The following table gives maximum gap near the Fermi level and change in volume per atom for 13 point defects in crystals that contain nitrogen. The values were obtained from PBEsol calculations performed with the unnamed plane-wave code.

```
crystal	crystal structure	defect	max. gap near the Fermi level (eV)	change in volume (%)
ScGaInN3	P3m1	3.7% O	1.6	0.47
Ge2SnN4	P2_1/m	Ga-doped, cell of 42 atoms	1.1	0.45
Si2CN4	Aea2	Ge-doped, cell of 28 atoms	2.6	-2.53
Si3N4	P6_3/m	4.17% Pb	2.7	2.51
YSc2InN4	I-4m2	25% Ti	0.4	-2.35
GaN	wurtzite	12.5% Si	1.9	-0.34
SiGeSnN4	Pm	Sb-doped, cell of 28 atoms	1.1	0.27
Li4HN	I4_1/a	C-doped, cell of 24 atoms	1.0	2.84
Sc6InN7	C2/m	C-doped, cell of 28 atoms	0.3	0.79
ZnGeN2	Pna2_1	Sn-doped, cell of 32 atoms	1.5	2.20
BaHfN2	P4/nmm	Ta-doped, cell of 32 atoms	0.8	-0.80
CuPN2	I-42d	10% Mo	0.6	2.69
Sc3AlN4	R-3m	Pb-doped, cell of 32 atoms	0.5	1.66
```

Within this set, the maximum gap near the Fermi level shows no consistent dependence on the change in volume per atom. The 3 crystals that contain silicon have a mean maximum gap near the Fermi level of 2.1 eV, compared with 1.0 eV for the rest.